## Table of mean nearest-neighbour distance, band gap and electron affinity for films that contain caesium

For 9 films that contain caesium, the table gives the mean nearest-neighbour distance, band gap and electron affinity as calculated with PBE in Quantum ESPRESSO.

| crystal | crystal structure | film | mean nearest-neighbour distance (Å) | band gap (eV) | electron affinity (eV) |
|---|---|---|---|---|---|
| Cs2HgO2(110) | I4/mmm | 6.4 Å | 2.33 | 2.10 | 1.4 |
| CsK3Cl4(11-20) | R-3m | 9.2 Å | 3.12 | 4.29 | 1.4 |
| Cs2BrCl(010) | C2/m | 7.7 Å | 3.52 | 3.60 | 1.5 |
| CsTlI2(10-10) | P-3m1 | 9.0 Å | 3.50 | 3.02 | 2.5 |
| CsAgCl2(001) | Cmcm | 11.6 Å | 2.81 | 2.72 | 2.8 |
| CsCdBr3(10-10) | P6_3/mmc | 13.7 Å | 3.01 | 3.04 | 2.8 |
| CsPbI3(010) | Pnma | 4.9 Å | 3.19 | 3.06 | 3.0 |
| CsGeCl3(11-20) | R3m | 11.6 Å | 2.63 | 2.82 | 3.0 |
| CsPbBr3(100) | I4/mcm | 12.5 Å | 3.09 | 2.33 | 3.6 |

Cs2BrCl(010) shows the largest mean nearest-neighbour distance in the table, at 3.52 Å, while Cs2HgO2(110) has the smallest, at 2.33 Å. The table shows a tendency for band gap and mean nearest-neighbour distance to rise together. Compare CsK3Cl4(11-20) with CsTlI2(10-10): CsK3Cl4(11-20) has the larger band gap, 4.29 eV against 3.02 eV, while its mean nearest-neighbour distance of 3.12 Å is smaller than the 3.50 Å of CsTlI2(10-10).